Results: density of states near the Fermi level and Fermi velocity of crystals of space group Pmm2 that contain antimony

In the table, 6 crystals of space group Pmm2 that contain antimony are listed together with their density of states near the Fermi level and Fermi velocity, obtained from r2SCAN calculations performed in VASP 6.6.1. The crystal structures used here had previously been relaxed with PBEsol. No calculation is involved in the mean atomic mass, which is determined by the formula.

```
crystal   mean atomic mass (u)  DOS within 0.2 eV of the Fermi level (states/eV per atom)  mean Fermi velocity (×10⁵ m/s)
Au3Sb                   178.17                                                        0.3                            8.85
AlInSbAs                 84.62                                                        0.4                            9.99
AlInSbP                  73.63                                                        0.3                           10.01
AlInSbN                  69.39                                                        0.3                            8.17
AlGaSbN                  58.12                                                        0.3                            8.11
AlBSbN                   43.39                                                        0.2                            7.43
```

Of the crystals listed, AlInSbP has the highest Fermi velocity, 10.01 ×10⁵ m/s, and AlBSbN has the lowest Fermi velocity, 7.43 ×10⁵ m/s. When the crystals are compared in pairs, the one with the higher Fermi velocity usually also has the higher mean atomic mass. This does not hold for AlInSbP compared with Au3Sb. With a higher Fermi velocity, 10.01 ×10⁵ m/s versus 8.85 ×10⁵ m/s, AlInSbP nonetheless has a lower mean atomic mass, 73.63 u versus 178.17 u. In AlInSbN 8.17 ×10⁵ m/s, AlInSbP 10.01 ×10⁵ m/s, AlInSbAs 9.99 ×10⁵ m/s, where one element is exchanged for successive members of the same group, the Fermi velocity follows no consistent direction.

Calculations of this kind do not show whether all of these crystals can be made, and some of them exist only on paper.